Films that contain arsenic: ionisation energy, band gap and electron affinity

This table holds calculated ionisation energy, band gap and electron affinity for 15 films that contain arsenic. The method was AM05, and the program SIESTA 5.4.2. Before these calculations, the structures were relaxed with PBE, which is not the method used here.

```
crystal            crystal structure    film  ionisation energy (eV)  band gap (eV)  electron affinity (eV)
Al2GaAs2P(010)                  Imm2  18.0 Å                     5.1          1.022                     4.1
Ga2InSbAs2(11-20)               P3m1  10.7 Å                     4.7          0.755                     3.9
LiBeAs(100)                   P4/nmm   9.4 Å                     4.2          1.071                     3.1
Ga3SbAs2(010)                   Imm2  18.8 Å                     4.5          0.427                     4.1
In5AsN4(100)                    Imm2   7.3 Å                     4.8          0.544                     4.3
In5AsP4(11-20)                   R3m   8.5 Å                     5.0          1.280                     3.7
AlGa4As5(010)                     Cm   6.1 Å                     5.0          0.368                     4.6
Ga5SbAs4(11-20)                  R3m   6.2 Å                     4.8          0.344                     4.5
AlGa2InAs4(11-20)                R3m   8.3 Å                     4.9          1.229                     3.7
Al3AsP2(11-20)                  P3m1   9.9 Å                     5.3          0.858                     4.5
AlInAs2(11-20)                   R3m   6.3 Å                     5.1          0.512                     4.6
AlGaSbAs(11-20)                  R3m   6.4 Å                     4.8          0.179                     4.6
Al5GaAs6(10-10)                 P31m  18.2 Å                     5.1          1.345                     3.8
Ga3B2SbAs4(11-20)                R3m   7.7 Å                     4.8          0.919                     3.9
Ga3AlAs4(010)                     Cm   6.1 Å                     5.0          0.366                     4.6
```

The band gap ranges from 0.179 eV for AlGaSbAs(11-20) to 1.345 eV for Al5GaAs6(10-10). As a tendency, the crystals whose band gap is larger show a smaller electron affinity. One departure from this concerns Al3AsP2(11-20) and Ga3SbAs2(010). Although the band gap of Al3AsP2(11-20) is larger, at 0.858 eV against 0.427 eV, its electron affinity is larger, at 4.5 eV against 4.1 eV. The 3 crystals that contain phosphorus have a mean band gap of 1.053 eV. The others have a mean of 0.672 eV.